## Calculated density and volume per atom of crystals that contain tellurium

Listed below are the density and volume per atom of 6 crystals that contain tellurium, as calculated with PET-OMAD-S in UPET 0.3.1. The column of mean atomic masses is given by the formula of each crystal rather than by the calculations.

```
crystal	density (g/cm³)	mean atomic mass (u)	volume per atom (Å³)
Zn2Hg4Te3Se2S (Pm)	7.265	125	28.68
Ge3SnTe4 (Cm)	6.441	106	27.30
Zn3Hg3TeS5 (P3m1)	6.381	90	23.55
Mg3CdTe4 (P-43m)	4.305	87	33.55
Zn2Be2Te2SeS (P3m1)	4.940	64	21.64
Al2TeC (R3m)	4.228	48	19.01
```

- Values of the volume per atom range from 19.01 Å³ for Al2TeC to 33.55 Å³ for Mg3CdTe4.
- Crystals with a larger volume per atom tend to have a higher mean atomic mass as well.
- The tendency does not hold for Mg3CdTe4 and Ge3SnTe4. With a volume per atom of 33.55 Å³, Mg3CdTe4 exceeds Ge3SnTe4 (27.30 Å³), but its mean atomic mass, 87 u, is lower than that of Ge3SnTe4, 106 u.